**Calcium vacancies, calculated maximum shift of a host atom, density of states near the Fermi level and outward shift of the neighbours**

The table below lists the maximum shift of a host atom, density of states near the Fermi level and outward shift of the neighbours of 8 calcium vacancies, calculated with PBEsol in the unnamed code.

```
crystal    crystal structure                                                                  defect  max. shift of a host atom (Å)  DOS within 0.4 eV of the Fermi level (states/eV per atom)  mean outward shift of neighbours (Å)
Ca2Al3As3               P4mm                    Ca vacancy (next to 8 Al and 4 As), cell of 31 atoms                          0.278                                                        0.3                                 -0.16
Ca2In8Ag              P4/mmm                                            Ca vacancy, cell of 32 atoms                          0.183                                                        0.4                                 -0.10
CaSb2                   Cmcm                                            Ca vacancy, cell of 23 atoms                          0.297                                                        0.3                                 -0.08
CaAu5                  F-43m                                            Ca vacancy, cell of 23 atoms                          0.397                                                        0.2                                 -0.03
Ca2Al7Cu                P4mm                   Ca vacancy (next to 12 Al and 4 Cu), cell of 39 atoms                          0.137                                                        0.3                                 -0.02
CaSi2                   R-3m  Ca vacancy, −1.2% biaxial strain in the (0001) plane, cell of 47 atoms                          0.097                                                        0.2                                  0.01
CaMg2               P6_3/mmc                                            Ca vacancy, cell of 35 atoms                          0.122                                                        0.7                                  0.01
Ca3As2P                P-62m                              Ca vacancy (site 2 of 2), cell of 35 atoms                          0.131                                                        0.3                                  0.06
```

A larger outward shift of the neighbours mostly went together with a smaller maximum shift of a host atom. Against the tendency, the Ca vacancy in CaAu5 shows a larger outward shift of the neighbours than the Ca vacancy in Ca2Al3As3 (-0.03 Å vs. -0.16 Å), while its maximum shift of a host atom is larger (0.397 Å vs. 0.278 Å). The outward shift of the neighbours was largest for the Ca vacancy in Ca3As2P (0.06 Å) and smallest for the Ca vacancy in Ca2Al3As3 (-0.16 Å).